## Point defects in crystals that contain oxygen: maximum shift of a host atom and gap between filled and empty levels

Below are 10 point defects in crystals that contain oxygen with their maximum shift of a host atom and gap between filled and empty levels. The values come from calculations with PBEsol, run in VASP.

```
crystal    crystal structure                                                                 defect  max. shift of a host atom (Å)  gap between filled and empty levels (eV)
KLiTa2O6                  R3                                       K interstitial, cell of 31 atoms                            3.8                                       0.0
ZrHf2TiO8              I-42m                                           Hf vacancy, cell of 23 atoms                            0.8                                       3.1
ZnBe3O4                I-42m  Zn vacancy, +0.5% biaxial strain in the (001) plane, cell of 39 atoms                            0.1                                       0.0
LaNbO4                I4_1/a                                      Cu interstitial, cell of 25 atoms                            0.2                                       0.0
SiO2                      C2                              O vacancy (site 1 of 5), cell of 23 atoms                            0.3                                       4.7
K3Ca2SbO6               Fddd                                           Ca vacancy, cell of 23 atoms                            0.2                                       0.0
SnSiO4                  Cmmm  Si vacancy, +1.5% biaxial strain in the (001) plane, cell of 23 atoms                            0.4                                       0.0
Mg4ZnCdO6                 Cm                             Mg vacancy (site 1 of 4), cell of 35 atoms                            0.6                                       0.0
ZrHfO4                 P-4m2                                    Hf-on-Zr antisite, cell of 48 atoms                            0.0                                       4.3
Hf2SiSnO8               Imm2                              O vacancy (site 4 of 4), cell of 23 atoms                            0.8                                       2.1
```

In this table, the gap between filled and empty levels does not follow the maximum shift of a host atom in any clear way. The maximum shift of a host atom ranges from 0.0 Å for the Hf-on-Zr antisite in ZrHfO4 to 3.8 Å for the K interstitial in KLiTa2O6.